The density and volume per atom of 17 crystals of space group P4mm were calculated with PBE. The program was VASP. The results are in the table. The mean atomic mass was worked out from the formula. It is not a result of the calculations.

| crystal | density (g/cm³) | volume per atom (Å³) | mean atomic mass (u) |
|---|---|---|---|
| Ta3SbSe10 | 3.9 | 44.4 | 103.88 |
| Mg2CdSnO4 | 4.7 | 15.3 | 42.97 |
| KTaAl2O6 | 5.2 | 11.8 | 37.00 |
| BaCaTiNbO6 | 5.3 | 13.0 | 41.42 |
| ZrTiSn2O6 | 5.5 | 14.3 | 47.25 |
| CoPd2RuSi8 | 5.5 | 15.1 | 49.79 |
| Ca2Hg2SbAs | 5.9 | 31.9 | 113.00 |
| Y2AlCo2As | 6.0 | 18.5 | 66.26 |
| Mg2ZnHgO4 | 6.7 | 11.8 | 47.32 |
| BaZrNbPbO6 | 7.2 | 14.4 | 62.47 |
| LaCeTa2SeS | 8.3 | 25.2 | 125.33 |
| MnFeCo3Ni3 | 8.6 | 11.2 | 57.96 |
| Al3Co3CuPt | 8.8 | 12.2 | 64.55 |
| MgTaOs2C4 | 10.9 | 12.0 | 79.22 |
| Ta4BrN | 13.2 | 17.1 | 136.29 |
| MnNi3Pt3Ru | 14.1 | 13.5 | 114.67 |
| Au3Pt3Mo2 | 17.2 | 16.5 | 171.01 |

The density ranges from 3.9 g/cm³ for Ta3SbSe10 to 17.2 g/cm³ for Au3Pt3Mo2. Sort the crystals by mean atomic mass. The density then mostly grows as well. So a higher mean atomic mass tends to mean a higher density. Compare Ta3SbSe10 and Mg2ZnHgO4. The mean atomic mass is higher for Ta3SbSe10, 103.88 u against 47.32 u. Still, the density of Ta3SbSe10 is lower, 3.9 g/cm³ against 6.7 g/cm³. Ta3SbSe10 has heavier atoms than Mg2ZnHgO4, yet it is less dense. The reason is the volume per atom, which is 44.4 Å³ for Ta3SbSe10 and 11.8 Å³ for Mg2ZnHgO4. Since density is mean atomic mass divided by this volume, the extra room decides the result. The mean atomic mass of Ca2Hg2SbAs is 113.00 u, close to the 114.67 u of MnNi3Pt3Ru. The density, however, is 5.9 g/cm³ for Ca2Hg2SbAs and 14.1 g/cm³ for MnNi3Pt3Ru. Now group the crystals. Those that contain platinum number 3. Their density averages 13.4 g/cm³, against 6.9 g/cm³ for the others.

PBE usually gives volumes slightly larger than measured. So its densities are slightly too low. These calculations do not show whether all of these crystals can be made. Some exist only on paper.